Computed maximum gap near the Fermi level and maximum shift of a host atom of point defects in crystals that contain aluminium

The following table gives calculated maximum gap near the Fermi level and maximum shift of a host atom for 7 point defects in crystals that contain aluminium. The calculations used PBEsol as implemented in VASP.

\begin{tabular}{lrrrr}
\hline
crystal & crystal structure & defect & max. gap near the Fermi level (eV) & max. shift of a host atom (Å) \\
\hline
Al4GaN5 & R3m & Ga-on-Al antisite (site 4 of 4), cell of 40 atoms & 2.88 & 0.05 \\
AlGa2In2P5 & R3m & Li interstitial, cell of 31 atoms & 0.83 & 0.09 \\
AlN & wurtzite & N-on-Al antisite, cell of 36 atoms & 1.47 & 0.20 \\
ScAlGa3InN6 & R3 & N vacancy (next to 3 Ga and 1 Sc), cell of 23 atoms & 1.52 & 0.22 \\
Al2CoO4 & spinel & Al vacancy, cell of 27 atoms & 0.35 & 0.22 \\
LaYAl2O6 & R32 & Y vacancy, cell of 39 atoms & 4.56 & 0.24 \\
Al4TeSeS2 & – & Se vacancy, sheet, cell of 31 atoms & 1.17 & 0.33 \\
\hline
\end{tabular}

The maximum shift of a host atom ranges from 0.05 Å for the Ga-on-Al antisite in Al4GaN5 to 0.33 Å for the Se vacancy in Al4TeSeS2. No consistent trend connects the maximum gap near the Fermi level with the maximum shift of a host atom in this table. Of the entries, 3 contain gallium. Their maximum shift of a host atom averages 0.12 Å, against 0.25 Å for the others.